Listed below are the band gaps of 8 crystals of two elements. The numbers come from calculations with HSE06@PBE as the method and GPAW as the code. Before these calculations, the crystal structures had been relaxed with PBEsol. The mean atomic mass in the table is not a calculated result but follows directly from the formula.

| crystal | band gap (eV) | mean atomic mass (u) |
|---|---|---|
| SiSn (zinc blende) | 1.1 | 73.40 |
| Bi2O3 (P-42_1c) | 2.5 | 93.19 |
| HfO2 (rutile) | 5.8 | 70.16 |
| Cs3Bi (Fm-3m) | 1.0 | 151.93 |
| ZrSe2 (Pbcn) | 0.9 | 83.06 |
| SiS2 (P3_221) | 3.3 | 30.74 |
| CO2 (Fddd) | 7.7 | 14.67 |
| BaS (rock salt) | 3.0 | 84.70 |

In most pairs of crystals, the one with the higher mean atomic mass has the smaller band gap. Compare Bi2O3 with ZrSe2: although Bi2O3 has the higher mean atomic mass, 93.19 u as opposed to 83.06 u, its band gap (2.5 eV) is larger than that of ZrSe2 (0.9 eV).